Computed change in volume per atom and distance to the site's neighbours for a set of point defects in crystals that contain selenium

This table gathers calculated values of the change in volume per atom and distance to the site's neighbours for 19 point defects in crystals that contain selenium. All of them come from r2SCAN calculations run in the unnamed code.

```
crystal,crystal structure,defect,change in volume (%),mean distance to neighbours (Å)
MgSe,rock salt,"Ag-doped, cell of 54 atoms",0.242,2.78
BeCu2GeSe4,I-42m,"P-doped, cell of 32 atoms",-0.967,2.22
PtSn3SeS7,R3m,"P-doped, cell of 48 atoms",0.184,2.59
CuAg2PSe4,I-4,"As-doped, cell of 40 atoms",0.878,2.39
Cu2ZnSnSe4,I-4,25% Cd,5.911,2.64
Zn6TeSe3S2,P2,"N-doped, cell of 24 atoms",-5.295,1.98
Ni3Se4,C2/m,12.5% S,-1.935,2.38
CdAg2SnSeS3,Cm,"Zn-doped, cell of 32 atoms",-0.419,2.39
Cu3PSe4,I-42m,"Si-doped, cell of 32 atoms",0.089,2.30
PbSe,rock salt,"I-doped, cell of 32 atoms",1.832,3.30
Ti5Se4,I4/m,"I-doped, cell of 27 atoms",1.287,2.79
Ga4SnSb2Se,I-42m,"As-doped, cell of 40 atoms",-1.161,2.49
Cd4SeS3,Pmm2,"Al-doped, cell of 32 atoms",-0.554,2.30
InCuSe2,I-42d,"25% Sn, +1.5% biaxial strain in the (001) plane",1.344,2.73
GaCuSe2,I-42d,"B-doped, cell of 40 atoms",-2.437,2.12
Cu2Se,Cmcm,6.25% As,-0.145,2.33
BeSe,zinc blende,6.25% I,2.080,2.58
NaCrSe2,R-3m,14.3% Mg,0.964,2.70
CaSeO4,I4_1/a,"H-doped, cell of 24 atoms",1.057,2.07
```

In general, a larger change in volume per atom goes along with a larger distance to the site's neighbours in these crystals, with some exceptions. A counterexample appears with H-doped CaSeO4 and As-doped Ga4SnSb2Se: with 1.057 % against -1.161 %, H-doped CaSeO4 has the larger change in volume per atom, and still its distance to the site's neighbours is smaller, at 2.07 Å compared with 2.49 Å. Likewise, BeSe with 6.25% I has a larger change in volume per atom than Ag-doped MgSe (2.080 % against 0.242 %), and still the distance to the site's neighbours of BeSe with 6.25% I is smaller, with 2.58 Å compared with 2.78 Å. Looking at the distance to the site's neighbours column, I-doped PbSe stands at the top with 3.30 Å, whereas N-doped Zn6TeSe3S2, at 1.98 Å, has the smallest distance to the site's neighbours of the table.